Here we look at 12 crystals of space group P-3m1. Their volume per atom, formation energy and density of states near the Fermi level were calculated with PBE in CP2K 2026.2 and are given in the table. The mean atomic mass simply follows from each formula and does not come from the calculations.

```
crystal    volume per atom (Å³)  mean atomic mass (u)  formation energy (eV/atom)  DOS within 0.2 eV of the Fermi level (states/eV per atom)
ScTiAl2O6                 10.36                  24.3                     -3.0454                                                        0.2
SrAl2Si2                  22.74                  39.6                     -0.2950                                                        0.1
LuScMn2O6                 11.87                  42.6                     -2.6658                                                        0.1
Zr2RuN3                   11.21                  54.3                     -1.0972                                                        0.3
Zr2HfC3                   12.76                  66.2                     -0.9847                                                        0.1
CoPt2Si6                  15.13                  68.6                     -0.4010                                                        0.2
HfMo2N3                   10.72                  68.7                     -0.7181                                                        0.5
TiAl2Pd3                  15.09                  70.2                     -0.7963                                                        0.4
TaVCrC                    12.34                  74.0                     -0.1174                                                        0.8
Pt2Si3                    16.31                  94.9                     -0.3232                                                        0.4
GeSn                      30.38                  95.7                      0.1283                                                        0.2
Hf2CN                     12.00                  95.7                     -1.3642                                                        0.3
```

The volume per atom spans from 10.36 Å³ for ScTiAl2O6 to 30.38 Å³ for GeSn. On the whole, the formation energy goes up with the volume per atom: where the volume per atom is larger, the formation energy tends to be higher too. CoPt2Si6 and TaVCrC go against this. Although CoPt2Si6 has the larger volume per atom of the two, 15.13 Å³ against 12.34 Å³, its formation energy is lower, -0.4010 eV/atom against -0.1174 eV/atom. Likewise, Hf2CN has a larger volume per atom than HfMo2N3 (12.00 Å³ and 10.72 Å³, respectively), while its formation energy is lower (-1.3642 eV/atom against -0.7181 eV/atom). A similar volume per atom does not mean a similar formation energy: LuScMn2O6 has 11.87 Å³ and Hf2CN has 12.00 Å³, but their formation energies are -2.6658 eV/atom and -1.3642 eV/atom.